### Formation energy and band gap of crystals of space group Cm that contain selenium

Calculations with PBEsol, performed in GPAW 26.7.0, provide the formation energy and band gap of the 12 crystals of space group Cm that contain selenium tabulated below. The mean atomic mass in the table is not a calculated result but follows directly from the chemical formula.

| crystal | mean atomic mass (u) | formation energy (eV/atom) | band gap (eV) |
|---|---|---|---|
| Sn2Sb2Te4Se | 119 | -0.171 | 0.0 |
| Sn4Te3SeS4 | 89 | -0.285 | 0.0 |
| CuGe4Te3Se2 | 89 | -0.118 | 0.0 |
| Ti2FeTe3Se | 88 | -0.641 | 0.0 |
| MgMnTeSe | 71 | -0.518 | 0.0 |
| Hg4SeS3 | 122 | -0.219 | 0.0 |
| ZrSn3Se2S6 | 66 | -0.650 | 0.3 |
| ScSbTe2Se | 100 | -0.719 | 0.3 |
| Na4Se5S | 52 | -0.643 | 0.6 |
| Al2Ga2Se5S | 62 | -0.656 | 0.7 |
| Na4SeS5 | 33 | -0.697 | 1.0 |
| Ba4Y2ScGaSe10 | 91 | -1.786 | 1.0 |

The formation energy ranges from -1.786 eV/atom for Ba4Y2ScGaSe10 to -0.118 eV/atom for CuGe4Te3Se2. In general, the band gap is smaller where the formation energy is higher.

The trend does not hold for all pairs. The formation energy of Al2Ga2Se5S is higher than that of ScSbTe2Se (-0.656 eV/atom against -0.719 eV/atom), but its band gap is larger (0.7 eV against 0.3 eV). With a formation energy of -0.641 eV/atom, Ti2FeTe3Se is nearly matched by Na4Se5S (-0.643 eV/atom) in this respect, yet the band gap differs markedly, being 0.0 eV for Ti2FeTe3Se and 0.6 eV for Na4Se5S.